# Shear modulus, density, Fermi velocity and elastic constant C44 for a set of crystals that contain molybdenum

For 13 crystals that contain molybdenum, we calculated shear modulus, density, Fermi velocity and elastic constant C44 with r2SCAN, using the unnamed code. The results are given in the following table.

| crystal | structure | shear modulus (GPa) | density (g/cm³) | mean Fermi velocity (×10⁵ m/s) | C44 (GPa) |
|---|---|---|---|---|---|
| PtWMo2 | P4/mmm | 122.73 | 15.34 | 6.26 | 187.77 |
| TaWMo2 | F-43m | 115.97 | 14.27 | 7.59 | 97.38 |
| PtRhMo2 | P4mm | 95.37 | 13.53 | 5.05 | 91.51 |
| WMoC | R3m | 137.45 | 13.06 | 6.09 | 109.86 |
| TaMoN | P3m1 | 91.15 | 12.54 | 5.80 | 82.15 |
| WMoGe | R3m | 47.73 | 12.29 | 3.76 | 40.70 |
| TaMoN2 | P-6m2 | 193.88 | 12.11 | 4.68 | 153.03 |
| HfMoN | P3m1 | 126.96 | 11.66 | 5.83 | 103.14 |
| MoSb | CsCl type | 91.20 | 10.03 | 5.08 | 88.42 |
| TiNbRuMo | F-43m | 93.98 | 9.01 | 4.12 | 73.12 |
| TiMo2 | I4/mmm | 91.17 | 8.46 | 4.85 | 69.03 |
| TiMoN | R3m | 62.13 | 7.20 | 4.15 | 17.78 |
| TiAlMo2 | P4/mmm | 81.09 | 7.04 | 4.09 | 61.63 |

The shear modulus and the elastic constant C44 tend to rise together: a higher shear modulus usually comes with a higher elastic constant C44. Not every pair follows the rule. For WMoC the shear modulus is 137.45 GPa and for PtWMo2 it is 122.73 GPa, yet the elastic constant C44 of WMoC (109.86 GPa) is lower than that of PtWMo2 (187.77 GPa). Of all entries, WMoGe shows the lowest shear modulus, 47.73 GPa, and TaMoN2 the highest, 193.88 GPa. Averaged over the 3 crystals that contain tantalum, the shear modulus is 133.67 GPa. For the remaining crystals the average is 94.98 GPa.